### Results for crystals of space group P6_3mc that contain carbon: lattice parameter a, density and formation energy

We calculate the lattice parameter a, density and formation energy of 8 crystals of space group P6_3mc that contain carbon with SevenNet-l3i5, using SevenNet, and collect the values in the table below.

| crystal | a (Å) | density (g/cm³) | formation energy (eV/atom) |
|---|---|---|---|
| SiPbC2 | 3.3606 | 7.7 | 0.84 |
| VGaC2 | 3.2766 | 5.0 | 0.37 |
| NbGaC2 | 3.5195 | 5.9 | 0.29 |
| TaGaC2 | 3.4881 | 8.6 | 0.21 |
| NbSiC2 | 3.2320 | 4.9 | 0.05 |
| TaRuCN | 3.1482 | 10.7 | -0.13 |
| VRuCN | 2.9059 | 7.6 | -0.15 |
| SiC | 3.0942 | 3.2 | -0.27 |

NbGaC2 has the largest lattice parameter a in the table, 3.5195 Å, and VRuCN has the smallest, 2.9059 Å. The lattice parameter a and the formation energy largely go together: a larger lattice parameter a usually comes with a higher formation energy. NbGaC2 and SiPbC2 go against this tendency: NbGaC2 has the larger lattice parameter a (3.5195 Å against 3.3606 Å), yet its formation energy is lower (0.29 eV/atom against 0.84 eV/atom).